# Results for crystals that contain arsenic: minimum direct gaps

Calculations with HSE03 in VASP give the minimum direct gaps of 12 crystals that contain arsenic, collected in the table. The crystal structures were relaxed beforehand with r2SCAN. The column of mean atomic mass is derived from the formula alone.

\begin{tabular}{lrrr}
\hline
crystal & structure & minimum direct gap (eV) & mean atomic mass (u) \\
\hline
Ga6As5P & P3m1 & 1.28 & 69 \\
Ga2AsP & P-4m2 & 1.80 & 61 \\
AlAs & P4\_2/mnm & 2.12 & 51 \\
AlGa2As3 & P3m1 & 1.49 & 65 \\
AlGaIn2As4 & R3m & 0.61 & 78 \\
Al5As4P & Imm2 & 1.94 & 47 \\
Al3In2As4P & Imm2 & 1.69 & 64 \\
Al3In2Sb2As3 & R3m & 0.19 & 78 \\
AlInAsP & R3m & 1.87 & 62 \\
AlGaAsP & R3m & 1.93 & 51 \\
AlIn2AsP2 & P3m1 & 1.25 & 66 \\
In7As6P & R3m & 0.33 & 92 \\
\hline
\end{tabular}

In most cases, the minimum direct gap is smaller where the mean atomic mass is higher. The trend does not hold for Ga6As5P and AlIn2AsP2. Although the mean atomic mass of Ga6As5P is higher (69 u versus 66 u), its minimum direct gap, 1.28 eV, is larger than that of AlIn2AsP2, 1.25 eV. A mean minimum direct gap of 0.99 eV is found for the 6 crystals that contain indium, against 1.76 eV for all others.